The values below were calculated, not measured. They cover distance to the site's neighbours, change in volume per atom and density of states near the Fermi level for 6 point defects in crystals that contain indium and were obtained with HSE12s in the unnamed plane-wave code.

```
crystal,crystal structure,defect,mean distance to neighbours (Å),change in volume (%),DOS within 0.4 eV of the Fermi level (states/eV per atom)
Ti3In,P6_3/mmc,"Ga-doped, cell of 24 atoms",2.8680,-1.5,0.730
InRh,CsCl type,12.5% Ni,2.7303,-0.7,0.417
InTe,rock salt,"Al-doped, cell of 32 atoms",2.9148,-0.8,0.395
Ti2InN,P6_3/mmc,"Ga-doped, cell of 32 atoms",2.9684,-1.2,0.360
InNi,CsCl type,25% Co,2.7185,3.1,0.239
Hf4InN3,P6_3/mmc,"P-doped, cell of 48 atoms",2.3968,1.9,0.205
```

Where the distance to the site's neighbours was larger, the change in volume per atom was mostly smaller. Al-doped InTe and Ga-doped Ti3In did not fit the tendency. Al-doped InTe had the larger distance to the site's neighbours, 2.9148 Å against 2.8680 Å, and still the larger change in volume per atom, −0.8 % against −1.5 %. With a distance to the site's neighbours of 2.7303 Å, InRh with 12.5% Ni was close to InNi with 25% Co at 2.7185 Å. In change in volume per atom, however, the two stood apart, at −0.7 % and 3.1 %.